The table below collects the formation energy, band gap and mean nearest-neighbour distance for 10 crystals of space group I-42d, computed with SCAN in VASP. As for the mean atomic mass, that's read straight off the formula rather than computed.

| crystal | formation energy (eV/atom) | band gap (eV) | mean atomic mass (u) | mean nearest-neighbour distance (Å) |
|---|---|---|---|---|
| NaGaTe2 | -0.65 | 1.789 | 87 | 2.74 |
| GaAgTe2 | -0.27 | 0.469 | 108 | 2.67 |
| AlAgTe2 | -0.39 | 1.491 | 98 | 2.67 |
| SiSnAs2 | 0.13 | 0.000 | 74 | 2.50 |
| CdGeAs2 | -0.12 | 0.000 | 84 | 2.50 |
| AlAgSe2 | -0.71 | 1.706 | 73 | 2.46 |
| CdSiAs2 | -0.17 | 1.018 | 73 | 2.43 |
| CaSiN2 | -1.48 | 4.500 | 24 | 1.92 |
| MgSiN2 | -1.40 | 4.027 | 20 | 1.83 |
| BeSiN2 | -1.46 | 4.210 | 16 | 1.75 |

If we look down the mean nearest-neighbour distance column, NaGaTe2 has the largest mean nearest-neighbour distance, 2.74 Å, while BeSiN2 has the smallest mean nearest-neighbour distance, 1.75 Å. Most of the time, the crystal with the higher mean atomic mass is also the one with the larger mean nearest-neighbour distance. One exception is GaAgTe2 against NaGaTe2: GaAgTe2 has the higher mean atomic mass (108 u against 87 u), yet its mean nearest-neighbour distance is smaller, 2.67 Å against 2.74 Å.